**Change in volume per atom and distance to the site's neighbours for a set of point defects in crystals that contain zinc**

For each of 9 point defects in crystals that contain zinc, the table gives change in volume per atom and distance to the site's neighbours. Values are results of PET-OMat-S calculations carried out with UPET 0.3.1.

```
crystal	crystal structure	defect	change in volume (%)	mean distance to neighbours (Å)
Zn5CdO6	P3m1	Ni-doped, cell of 36 atoms	-0.1	2.006
Mg4ZnO5	R-3m	Ga-doped, cell of 40 atoms	1.2	2.169
Ba2ZnN2	Immm	10% C, −1% biaxial strain in the (100) plane	0.3	1.857
Zn2Al5	C2/m	Ni-doped, cell of 35 atoms	-1.7	2.755
MgZn2O3	Cmc2_1	16.7% N	0.4	2.012
Ba2ZnTeO6	Fm-3m	Rb-doped, cell of 30 atoms	0.2	2.968
ZnCu2GeS4	I-42m	In-doped, cell of 40 atoms	1.7	2.524
MgZnO2	P2	25% Ga	3.4	2.106
Zn3CdO4	P3m1	F-doped, cell of 48 atoms	1.1	2.262
```

- Of the crystals listed, MgZnO2 with 25% Ga has the largest change in volume per atom, at 3.4 %, and Ni-doped Zn2Al5 the smallest, at −1.7 %.
- In these data the distance to the site's neighbours is not a useful indicator of the change in volume per atom.
- A mean change in volume per atom of 1.7 % is found for the 3 crystals that contain magnesium, and one of 0.2 % for the rest.